Mean nearest-neighbour distance and density in crystals that contain yttrium

UPET 0.3.1 calculations with PET-OMat-S provided the mean nearest-neighbour distance and density of the 8 crystals that contain yttrium in the table. The column of mean atomic mass depends only on the formula of each crystal, not on the calculations. Some of the crystals considered exist only on paper, and calculations of this type do not show whether all of them can be produced.

```
crystal	structure	mean nearest-neighbour distance (Å)	mean atomic mass (u)	density (g/cm³)
Ba4Y2ScSbSe10	Cm	2.8726	93.5	5.0
NaY3TeSeS3	P-6	2.6439	65.8	2.8
Y2CdS4	spinel	2.6337	59.8	3.9
Y5P2N3	R-3m	2.5568	54.8	5.2
Y2InN3	Immm	2.4099	55.8	6.5
YSc2GaN4	Pmm2	2.2010	38.1	5.2
YScAl2N4	R-3m	2.1700	30.5	4.7
YScAlGaN4	Pm	1.9882	35.8	4.4
```

The mean nearest-neighbour distance is largest for Ba4Y2ScSbSe10, at 2.8726 Å, and smallest for YScAlGaN4, at 1.9882 Å. The mean nearest-neighbour distance and the mean atomic mass tend to increase together across the table. Contrary to this tendency, the mean atomic mass of Y5P2N3 (54.8 u) is lower than that of Y2InN3 (55.8 u), even though the mean nearest-neighbour distance of Y5P2N3 (2.5568 Å) is larger than that of Y2InN3 (2.4099 Å).